# Formation energy, mean nearest-neighbour distance and density of crystals that contain tellurium

Below you find the formation energy, mean nearest-neighbour distance and density of 11 crystals that contain tellurium. None of these values were measured. They were calculated with PBE in GPAW 26.7.0. The mean atomic mass was not computed by the program. It is simply worked out from the formula.

| crystal | structure | formation energy (eV/atom) | mean atomic mass (u) | mean nearest-neighbour distance (Å) | density (g/cm³) |
|---|---|---|---|---|---|
| ZnSiTe3 | R3c | 0.03 | 95.3 | 2.709 | 5.89 |
| GeSb2Te2S2 | Imm2 | -0.07 | 90.8 | 2.611 | 5.21 |
| GaInTe3 | R32 | -0.17 | 113.5 | 2.871 | 6.08 |
| NiPdTeS | P3m1 | -0.19 | 81.2 | 2.539 | 7.59 |
| Al3Te4 | Fd-3m | -0.32 | 84.5 | 2.729 | 4.90 |
| MgZn5Cd2Te8 | P3m1 | -0.50 | 99.8 | 2.709 | 5.25 |
| Be2TeSe | Cm | -0.56 | 56.1 | 2.299 | 4.67 |
| ZrTe | Pnma | -0.89 | 109.4 | 2.882 | 7.40 |
| Y4PTe3 | Pm-3m | -1.36 | 96.2 | 3.023 | 5.78 |
| Ba2ZnTeO6 | Fm-3m | -1.95 | 56.4 | 2.169 | 6.71 |
| Ce2TeO2 | I4/mmm | -2.80 | 88.0 | 2.584 | 6.92 |

There is a tendency in the table. Crystals with a higher mean atomic mass generally show a larger mean nearest-neighbour distance. It holds for most crystals, but not necessarily for all. Not every crystal follows this trend. Compare GeSb2Te2S2 with Al3Te4. GeSb2Te2S2 has the higher mean atomic mass of the two, 90.8 u against 84.5 u. Yet its mean nearest-neighbour distance is smaller, 2.611 Å against 2.729 Å. GaInTe3 and Y4PTe3 give a further exception. Look first at the mean atomic mass. GaInTe3 has 113.5 u, and Y4PTe3 has 96.2 u. Now look at the mean nearest-neighbour distance. GaInTe3 has 2.871 Å, and Y4PTe3 has 3.023 Å. So the mean nearest-neighbour distance of GaInTe3 is smaller, even though its mean atomic mass is higher. Which crystal has the largest mean nearest-neighbour distance? The answer is Y4PTe3, with 3.023 Å. The smallest mean nearest-neighbour distance is found for Ba2ZnTeO6, with 2.169 Å.

Keep one limit in mind. These calculations do not show whether all of these crystals can be made. Some are known only on paper.